Data set on crystals that contain silver: degree of spin polarisation near the Fermi level and volume per atom

Calculated values of degree of spin polarisation near the Fermi level and volume per atom are given for 15 crystals that contain silver. All calculations were carried out in VASP at the r2SCAN level.

```
crystal       structure  degree of spin polarisation (%)  volume per atom (Å³)
VAg2PbO4          P-6m2                           100.00                  15.9
VInAgF6           F-43m                           100.00                  17.1
SmGa3Ag           I-4m2                            65.95                  20.1
NiAg            WC type                            62.07                  13.9
Co2Ag         CdI2 type                            56.42                  13.1
Co6NiAg           P-6m2                            55.06                  11.5
AlCoAgRu          F-43m                            52.40                  14.0
Ag2Mo              Immm                            47.96                  16.6
CoAg            WC type                            45.60                  14.4
Al2Ni2Cu3Ag3         Pm                            28.49                  13.8
Al2CoAg          P4/mmm                            21.62                  13.8
MnAg2Si         Heusler                            19.96                  16.1
Ti2Cu5AgW2         P4mm                             8.92                  14.1
AgRu             P4/mmm                             8.45                  15.4
Sc2TiNbAg4         Pmm2                             8.01                  18.5
```

The volume per atom hardly distinguishes NiAg from Al2CoAg, at 13.9 Å³ and 13.8 Å³, whereas their degrees of spin polarisation near the Fermi level differ markedly, 62.07 % against 21.62 %. For the crystals listed here, the volume per atom and the degree of spin polarisation near the Fermi level appear to be unrelated.